Listed are 10 single layers with their electron affinity, ionisation energy and minimum direct gap, as calculated in VASP with r2SCAN+rVV10. The structures used here came from an earlier relaxation with PBE+D3(BJ).

```json
[
  {"crystal": "Li4I2O", "electron affinity (eV)": 1.118, "ionisation energy (eV)": 6.3, "minimum direct gap (eV)": 5.34},
  {"crystal": "InClO", "electron affinity (eV)": 4.807, "ionisation energy (eV)": 8.0, "minimum direct gap (eV)": 3.45},
  {"crystal": "ZrHfN2Cl2", "electron affinity (eV)": 4.561, "ionisation energy (eV)": 6.9, "minimum direct gap (eV)": 2.62},
  {"crystal": "PtS2", "electron affinity (eV)": 4.638, "ionisation energy (eV)": 6.7, "minimum direct gap (eV)": 2.15},
  {"crystal": "MoS2", "electron affinity (eV)": 4.231, "ionisation energy (eV)": 6.1, "minimum direct gap (eV)": 1.90},
  {"crystal": "PtSe2", "electron affinity (eV)": 4.419, "ionisation energy (eV)": 6.0, "minimum direct gap (eV)": 1.77},
  {"crystal": "Sc2CdSe4", "electron affinity (eV)": 4.104, "ionisation energy (eV)": 5.7, "minimum direct gap (eV)": 1.69},
  {"crystal": "WMoSe4", "electron affinity (eV)": 3.773, "ionisation energy (eV)": 5.4, "minimum direct gap (eV)": 1.65},
  {"crystal": "Bi2Se3", "electron affinity (eV)": 4.959, "ionisation energy (eV)": 6.2, "minimum direct gap (eV)": 1.56},
  {"crystal": "Bi5SbTe8Se", "electron affinity (eV)": 4.356, "ionisation energy (eV)": 5.4, "minimum direct gap (eV)": 1.34}
]
```

At the top of the range in minimum direct gap stood Li4I2O with 5.34 eV, and at the bottom Bi5SbTe8Se with 1.34 eV. In most pairs of crystals, the one with the higher ionisation energy also had the larger minimum direct gap. ZrHfN2Cl2 and Li4I2O did not fit the tendency. ZrHfN2Cl2 had the higher ionisation energy, 6.9 eV against 6.3 eV, and still the smaller minimum direct gap, 2.62 eV against 5.34 eV. The tendency also failed for Bi2Se3 compared with PtSe2: the ionisation energy was 6.2 eV for Bi2Se3 and 6.0 eV for PtSe2, so Bi2Se3 had the higher ionisation energy, but the minimum direct gap of Bi2Se3 (1.56 eV) was smaller than that of PtSe2 (1.77 eV). With an ionisation energy of 6.3 eV, Li4I2O was close to Bi2Se3 at 6.2 eV. In minimum direct gap, however, the two stood apart, at 5.34 eV and 1.56 eV.